# Results for crystals that contain oxygen: minimum direct gaps

The table below lists the minimum direct gaps of 9 crystals that contain oxygen, calculated with G0W0@HSE06 in VASP. Note the two steps: the structures were relaxed with PBEsol, and the properties were calculated afterwards with a different method. The mean atomic mass in the table is not a result of the calculations. It follows directly from the chemical formula.

```
crystal     structure  mean atomic mass (u)  minimum direct gap (eV)
KTlO             C2/m                    86                     3.06
Ba3ZrTi2O9      P-3m1                    50                     4.18
ZrWMoO8            Cm                    45                     5.06
Zr2N2O         I4/mmm                    45                     3.39
CrSbO3            R3c                    44                     4.53
Sr3ZrTi2O9      P-3m1                    40                     4.53
GeO2         P4_12_12                    35                     6.97
Ca3ZrTi2O9      P-3m1                    30                     4.65
SiO2         P4_12_12                    20                     9.27
```

With 9.27 eV, the minimum direct gap of SiO2 is the largest in this table. The minimum direct gap of KTlO, 3.06 eV, is the smallest. In most cases, the crystals whose mean atomic mass is higher are those whose minimum direct gap is smaller. One exception is ZrWMoO8, whose mean atomic mass of 45 u is higher than the 40 u of Sr3ZrTi2O9, whilst its minimum direct gap, 5.06 eV, is larger than 4.53 eV.